Table of volume per atom and density for 6 crystals with the rock-salt structure that contain phosphorus. The calculations were done in VASP with TPSS. Mean atomic mass comes straight from the formula, not from the calculations.

| crystal | volume per atom (Å³) | density (g/cm³) | mean atomic mass (u) |
|---|---|---|---|
| ErP | 21.988 | 7.5 | 99.12 |
| LaP | 27.699 | 5.1 | 84.94 |
| YP | 22.803 | 4.4 | 59.94 |
| GaP | 16.910 | 4.9 | 50.35 |
| TiP | 15.405 | 4.2 | 39.42 |
| ScP | 18.745 | 3.4 | 37.97 |

The volume per atom of LaP is largest in the table at 27.699 Å³, while that of TiP is smallest at 15.405 Å³. In most cases the crystal with the larger volume per atom also has the higher mean atomic mass. Not every pair follows it. For LaP the volume per atom is 27.699 Å³ and for ErP it is 21.988 Å³, but the mean atomic mass of LaP (84.94 u) is lower than that of ErP (99.12 u). Where only one element changes down a group, the volume per atom goes up every time: ScP 18.745 Å³, YP 22.803 Å³, LaP 27.699 Å³.